# Density of states near the Fermi level and work function across a set of films that contain lanthanum

Here we look at 12 films that contain lanthanum. For each one, the table gives the density of states near the Fermi level and work function, calculated with PBEsol using VASP.

| crystal | crystal structure | film | DOS within 0.2 eV of the Fermi level (states/eV per atom) | work function (eV) |
|---|---|---|---|---|
| LaPd3(111) | Cu3Au type | 4.8 Å | 0.33 | 3.44 |
| LaTe(001) | rock salt | 9.6 Å | 0.54 | 2.78 |
| LaTiO3(001) | Pnma | 5.5 Å | 0.54 | 2.62 |
| LaRu2P2(101) | I4/mmm | 7.5 Å | 0.78 | 4.71 |
| LaAg2(110) | Imma | 4.0 Å | 0.81 | 3.09 |
| LaPd2Ge2(100) | I4/mmm | 4.3 Å | 0.83 | 4.06 |
| La2CdPd2(101) | P4/mbm | 7.0 Å | 0.88 | 3.03 |
| LaMnAs(100) | – | 8 Å, La at the surface | 0.90 | 2.72 |
| La2ZnCd(110) | – | 11 Å, Zn at the surface | 1.04 | 3.13 |
| LiLa2(10-10) | – | 10 Å, Li at the surface | 1.26 | 3.23 |
| LaScSb(100) | I4/mmm | 9.0 Å | 1.51 | 3.28 |
| SrLa(11-20) | WC type | 9.6 Å | 1.86 | 2.64 |

Sorting the crystals by density of states near the Fermi level does not bring any order into the work function. In this table, the two properties are not clearly related. The density of states near the Fermi level spans a range from 0.33 states/eV per atom for LaPd3(111) up to 1.86 states/eV per atom for SrLa(11-20). These are the lowest and highest values in the table.